## Sodium-doped crystals: substitution energy and maximum gap near the Fermi level

Listed here are 14 sodium-doped crystals together with their substitution energy and maximum gap near the Fermi level, each obtained from a PBE calculation in Quantum ESPRESSO.

| crystal | crystal structure | defect | substitution energy (eV) | max. gap near the Fermi level (eV) |
|---|---|---|---|---|
| SrMgF4 | Cmc2_1 | Na-doped, cell of 24 atoms | 5.88 | 6.77 |
| Mg2Al3GaO8 | C2/m | Na-doped, cell of 28 atoms | 4.93 | 3.37 |
| MgAlGaO4 | Imma | Na-doped, cell of 28 atoms | 4.58 | 3.44 |
| Mg4SiGeO8 | Ima2 | Na-doped, cell of 28 atoms | 4.40 | 3.63 |
| Sr2LaFeO6 | R-3 | Na-doped, cell of 30 atoms | 4.11 | 0.68 |
| Mg2ZnCdO4 | P4/mmm | Na-doped, cell of 32 atoms | 2.26 | 0.44 |
| Li16Nb2N8O | R-3 | Na-doped, cell of 27 atoms | 1.52 | 3.30 |
| LiCuO | I4/mmm | Na-doped, cell of 36 atoms | 1.03 | 1.45 |
| Li2HfWO6 | R3 | Na-doped, cell of 40 atoms | 0.79 | 2.98 |
| Li2TaNbO6 | R3 | Na-doped, cell of 40 atoms | 0.74 | 3.44 |
| LiNbO3 | R3c | Na-doped, cell of 40 atoms | 0.73 | 3.46 |
| KAuC2N2 | R-3 | Na-doped, cell of 36 atoms | 0.38 | 2.73 |
| Li5CuCl6 | P3m1 | Na-doped, cell of 36 atoms | 0.30 | 1.73 |
| Rb2KGaF6 | Fm-3m | Na-doped, cell of 40 atoms | 0.12 | 5.82 |

At 5.88 eV, the substitution energy of Na-doped SrMgF4 is the highest listed here. The lowest value, 0.12 eV, is that of Na-doped Rb2KGaF6. In this table, the maximum gap near the Fermi level and the substitution energy show no clear relation to each other. Na-doped MgAlGaO4 and Na-doped LiNbO3 differ little in maximum gap near the Fermi level (3.44 eV and 3.46 eV) but clearly in substitution energy (4.58 eV and 0.73 eV). For the 5 crystals in the table that contain magnesium, the mean substitution energy comes to 4.41 eV. The remaining crystals have a mean of 1.08 eV. Defect energies are for neutral defects, with atoms exchanged with the pure elements.